The table gives band gaps of 8 crystals of space group C2. These are calculated values, obtained with r2SCAN+D3(BJ) in VASP. The input structures had already been relaxed using r2SCAN. The calculations do not give the mean atomic mass. The formula fixes it.

| crystal | band gap (eV) | mean atomic mass (u) |
|---|---|---|
| MgCdSi4Sn2O12 | 3.724 | 34 |
| Si4Se7S | 2.871 | 58 |
| ZnCu2SnSeS3 | 0.404 | 61 |
| Ge4Se7S | 2.057 | 73 |
| Cd2Sn2AsP3 | 0.570 | 79 |
| AlGaInSbAs2 | 0.520 | 81 |
| Sn4Se7S | 1.751 | 88 |
| Zn2SnPbSb2As2 | 0.000 | 106 |

In most cases, a higher mean atomic mass goes with a smaller band gap. The trend fails for Sn4Se7S and ZnCu2SnSeS3. Of the two, Sn4Se7S has the higher mean atomic mass, at 88 u against 61 u. Yet its band gap of 1.751 eV is larger than the 0.404 eV of ZnCu2SnSeS3. Moving down the group in Si4Se7S 2.871 eV, Ge4Se7S 2.057 eV, Sn4Se7S 1.751 eV, the band gap decreases every time.